Worked example: density, mean nearest-neighbour distance, formation energy and maximum atomic spin moment of crystals of two elements

We start from a table of 9 crystals of two elements. The columns give the density, mean nearest-neighbour distance, formation energy and maximum atomic spin moment, which were obtained from PBEsol calculations run in VASP 6.6.1.

```json
[
  {"crystal": "V2Se5", "structure": "Cmmm", "density (g/cm³)": 4.75, "mean nearest-neighbour distance (Å)": 2.3663, "formation energy (eV/atom)": -0.2821, "max. spin moment of an atom (μB)": 0.6},
  {"crystal": "Fe3C4", "structure": "Fd-3m", "density (g/cm³)": 5.62, "mean nearest-neighbour distance (Å)": 1.8339, "formation energy (eV/atom)": 1.1155, "max. spin moment of an atom (μB)": 1.3},
  {"crystal": "MnO", "structure": "R-3m", "density (g/cm³)": 5.66, "mean nearest-neighbour distance (Å)": 2.1845, "formation energy (eV/atom)": -1.2873, "max. spin moment of an atom (μB)": 4.3},
  {"crystal": "MnFe2", "structure": "Cmme", "density (g/cm³)": 8.59, "mean nearest-neighbour distance (Å)": 2.3886, "formation energy (eV/atom)": 0.0397, "max. spin moment of an atom (μB)": 2.2},
  {"crystal": "MnCu3", "structure": "Pmmm", "density (g/cm³)": 8.66, "mean nearest-neighbour distance (Å)": 2.5051, "formation energy (eV/atom)": 0.1348, "max. spin moment of an atom (μB)": 3.3},
  {"crystal": "Fe5Cu3", "structure": "R-3m", "density (g/cm³)": 8.72, "mean nearest-neighbour distance (Å)": 2.4984, "formation energy (eV/atom)": 0.1655, "max. spin moment of an atom (μB)": 2.5},
  {"crystal": "FeSb", "structure": "NiAs type", "density (g/cm³)": 8.82, "mean nearest-neighbour distance (Å)": 2.5339, "formation energy (eV/atom)": -0.0465, "max. spin moment of an atom (μB)": 1.2},
  {"crystal": "FeCo2", "structure": "CdI2 type", "density (g/cm³)": 9.02, "mean nearest-neighbour distance (Å)": 2.4439, "formation energy (eV/atom)": 0.0542, "max. spin moment of an atom (μB)": 2.3},
  {"crystal": "Ni3Tc", "structure": "Cu3Au type", "density (g/cm³)": 10.07, "mean nearest-neighbour distance (Å)": 2.5188, "formation energy (eV/atom)": 0.1362, "max. spin moment of an atom (μB)": 0.7}
]
```

In most rows, the mean nearest-neighbour distance is larger when the density is higher. This is a tendency rather than a strict rule. Compare FeCo2 and MnCu3. FeCo2 has the higher density, 9.02 g/cm³ against 8.66 g/cm³. But its mean nearest-neighbour distance, 2.4439 Å, is smaller than the 2.5051 Å of MnCu3. The density ranges from 4.75 g/cm³ for V2Se5 up to 10.07 g/cm³ for Ni3Tc.